The table lists the substitution energy, change in volume per atom and distance to the site's neighbours of 8 lithium-doped crystals, calculated with rev-vdW-DF2 in VASP 6.6.1.

| crystal | crystal structure | defect | substitution energy (eV) | change in volume (%) | mean distance to neighbours (Å) |
|---|---|---|---|---|---|
| CdSiGe2Te5 | P3m1 | Li-doped, cell of 36 atoms | -0.639 | -1.46 | 2.8809 |
| ZnCdHgS3 | C2 | Li-doped, cell of 24 atoms | -0.158 | -0.70 | 2.4972 |
| CuSn3O4 | P4mm | Li-doped, cell of 32 atoms | -2.478 | -0.50 | 2.0244 |
| ScGeSbTe4 | R3m | Li-doped, cell of 28 atoms | -0.849 | -1.27 | 2.9288 |
| GeSb2S4 | R3m | Li-doped, cell of 28 atoms | -1.309 | -1.19 | 2.4589 |
| MgZnCl4 | P-4m2 | Li-doped, cell of 24 atoms | 2.857 | -1.39 | 2.3315 |
| Zn3In2S6 | P3m1 | Li-doped, cell of 33 atoms | -1.034 | 0.05 | 2.3797 |
| SnSe2 | CdI2 type | Li-doped, cell of 27 atoms | 0.853 | -6.81 | 2.7213 |

The largest change in volume per atom belongs to Li-doped Zn3In2S6 at 0.05 %, the smallest change in volume per atom to Li-doped SnSe2 at -6.81 %. Where the change in volume per atom is larger, the substitution energy is usually lower. Compare Li-doped ZnCdHgS3 and Li-doped ScGeSbTe4: the change in volume per atom of Li-doped ZnCdHgS3 is larger (-0.70 % against -1.27 %), but its substitution energy is higher (-0.158 eV against -0.849 eV).

Only neutral defects are considered, and the pure elements serve as the source and sink for exchanged atoms.